Crystals that contain hafnium: density and volume per atom

Calculated values of density and volume per atom are reported here for 17 crystals that contain hafnium. All calculations used SevenNet-0 as implemented in SevenNet.

| crystal | density (g/cm³) | volume per atom (Å³) |
|---|---|---|
| ZrHfIr6B (P4mm) | 17.7 | 15.0 |
| HfN (rock salt) | 13.7 | 11.7 |
| Hf4TiCN4 (R3m) | 12.1 | 11.4 |
| HfNbIr2O8 (C2/m) | 9.2 | 11.8 |
| HfTiNb2N4 (P2/m) | 8.9 | 10.9 |
| Hf3TiO8 (Pmm2) | 8.9 | 11.1 |
| HfTiPb2O6 (P4mm) | 8.8 | 13.9 |
| HfCoNiSi2 (F222) | 8.7 | 13.5 |
| Zr4Hf2B5C (P3m1) | 7.7 | 14.2 |
| Sr3Hf2PbO9 (P-3m1) | 7.3 | 14.7 |
| HfWO5 (Pmm2) | 7.2 | 14.5 |
| Zr3HfSe8 (Amm2) | 6.3 | 23.8 |
| ZrHfSiGeO8 (Pmmm) | 6.2 | 11.1 |
| CaHfAl2O6 (Imm2) | 6.0 | 10.2 |
| ZrHfGe2O6 (P4mm) | 6.0 | 14.2 |
| HfSi3C4 (P3m1) | 5.5 | 11.7 |
| ZrHfS4 (P4/mmm) | 5.4 | 20.3 |

Of all entries, Zr3HfSe8 shows the largest volume per atom (23.8 Å³) and CaHfAl2O6 the smallest (10.2 Å³). Sorting the entries by density does not produce any clear trend in volume per atom. Dividing the mean atomic mass (in u) by the volume per atom (in Å³) gives the density in u/Å³. A factor of 1.6605 converts this to g/cm³. The mean volume per atom is 16.4 Å³ among the 6 crystals that contain zirconium and 12.3 Å³ among the rest. Zr3HfSe8 and ZrHfSiGeO8 have nearly the same density (6.3 g/cm³ and 6.2 g/cm³) but clearly different volumes per atom (23.8 Å³ and 11.1 Å³).